The table collects the calculated elastic constant C13, Poisson's ratio, lattice parameter c and Debye temperature of 10 crystals of space group R3c, obtained with MACE-MPA-0+D3(BJ) as implemented in MACE 0.3.16.

| crystal | C13 (GPa) | Poisson's ratio | c (Å) | elastic Debye temperature (K) |
|---|---|---|---|---|
| NaBiO3 | 71 | 0.30 | 14.26 | 359.94 |
| ScInO3 | 111 | 0.31 | 14.51 | 522.06 |
| GaInO3 | 103 | 0.31 | 13.91 | 490.22 |
| LiNbO3 | 59 | 0.28 | 14.05 | 506.83 |
| LuGaO3 | 98 | 0.31 | 13.85 | 418.84 |
| ScGaO3 | 110 | 0.31 | 13.81 | 596.03 |
| HfZnO3 | 75 | 0.24 | 14.29 | 448.31 |
| ScAlO3 | 95 | 0.26 | 13.17 | 786.56 |
| LiTaO3 | 82 | 0.22 | 13.84 | 521.84 |
| ZrZnO3 | 111 | 0.33 | 14.42 | 487.78 |

Values of the Poisson's ratio range from 0.22 for LiTaO3 to 0.33 for ZrZnO3. In most cases, the Poisson's ratio is higher where the elastic constant C13 is higher. One deviation is seen for LiTaO3 compared with LiNbO3: the elastic constant C13 is higher for LiTaO3 (82 GPa) than for LiNbO3 (59 GPa), whereas the Poisson's ratio of LiTaO3 (0.22) is lower than that of LiNbO3 (0.28). The 3 crystals that contain gallium have a mean Poisson's ratio of 0.31, compared with 0.28 for the remaining crystals.